## Crystals of three elements and their net spin moments per atom

We calculated the net spin moments per atom of 10 crystals of three elements with r2SCAN, using Quantum ESPRESSO, and collected the results in the table. Before these calculations, the structures had been relaxed with a different method, PBE. The mean atomic mass column needs no calculation of the crystal. The formula fixes it.

\begin{tabular}{lrrr}
\hline
crystal & structure & net moment per atom (μB) & mean atomic mass (u) \\
\hline
Co2RhIr & Pmm2 & 1.458 & 103.2 \\
CoRu2Mo & P-6m2 & 0.000 & 89.3 \\
FeCo2Pd & P4mm & 1.816 & 70.0 \\
Mn2PI & R-3m & 0.000 & 66.9 \\
Co4NiCu3 & P2 & 1.027 & 60.6 \\
MnCdS2 & Cm & 0.000 & 57.9 \\
ZnCo3C & Pm-3m & 0.826 & 50.8 \\
Li2CoCl4 & Cmmm & 0.429 & 30.7 \\
LiMnF3 & R-3c & 1.000 & 23.8 \\
LiMnF3 & R-3 & 1.000 & 23.8 \\
\hline
\end{tabular}

Knowing the mean atomic mass of a crystal here tells you little about its net spin moment per atom.